## On the maximum zone-centre phonon frequency without LO shift and Young's modulus of crystals of space group I2_12_12_1

This table collects calculated values of maximum zone-centre phonon frequency without LO shift and Young's modulus for 7 crystals of space group I2_12_12_1. The calculations used PBEsol as implemented in GPAW 26.7.0.

```json
[
  {"crystal": "ZnSnAsP", "max. phonon at Γ, no LO shift (cm⁻¹)": 323.7, "Young's modulus (GPa)": 92.74},
  {"crystal": "AlGaSbAs", "max. phonon at Γ, no LO shift (cm⁻¹)": 351.7, "Young's modulus (GPa)": 87.66},
  {"crystal": "AlGaBiAs", "max. phonon at Γ, no LO shift (cm⁻¹)": 343.6, "Young's modulus (GPa)": 75.88},
  {"crystal": "CdSnAsP", "max. phonon at Γ, no LO shift (cm⁻¹)": 319.0, "Young's modulus (GPa)": 70.31},
  {"crystal": "ZnSiBiSb", "max. phonon at Γ, no LO shift (cm⁻¹)": 316.4, "Young's modulus (GPa)": 65.84},
  {"crystal": "MgSnAsP", "max. phonon at Γ, no LO shift (cm⁻¹)": 338.8, "Young's modulus (GPa)": 62.07},
  {"crystal": "LiInSeS", "max. phonon at Γ, no LO shift (cm⁻¹)": 371.0, "Young's modulus (GPa)": 38.79}
]
```

The maximum zone-centre phonon frequency without LO shift does not follow the Young's modulus in any evident way. A mean maximum zone-centre phonon frequency without LO shift of 327.2 cm⁻¹ holds for the 3 crystals that contain tin. The rest have a mean of 345.7 cm⁻¹.